This table holds the band gaps of 8 crystals that contain rubidium, calculated with PBEsol in Quantum ESPRESSO. Mean atomic mass is taken from the formula and is not an output of the runs.

| crystal | structure | mean atomic mass (u) | band gap (eV) |
|---|---|---|---|
| CsRbPb2Br6 | Pmn2_1 | 111.22 | 2.719 |
| RbLaMg2O4 | P4/mmm | 42.12 | 0.916 |
| RbPbBr3 | Pnma | 106.48 | 2.684 |
| RbKHgO2 | Cmcm | 71.43 | 2.137 |
| RbKNb2O6 | Amm2 | 40.64 | 1.542 |
| RbHfCu3Se4 | P-43m | 85.61 | 0.895 |
| Rb3I2Br | P4/mmm | 98.35 | 3.318 |
| RbFe2O6 | Fd-3m | 32.57 | 0.000 |

Of all entries, Rb3I2Br comes out with the largest band gap (3.318 eV). The smallest band gap is that of RbFe2O6, at 0.000 eV. Sorting by mean atomic mass roughly sorts by band gap too, since higher mean atomic masses tend to come with larger band gaps. One pair that does not fit is RbHfCu3Se4 (mean atomic mass 85.61 u, band gap 0.895 eV) and RbKNb2O6 (mean atomic mass 40.64 u, band gap 1.542 eV). The mean atomic mass of RbHfCu3Se4 is higher, and still its band gap is smaller.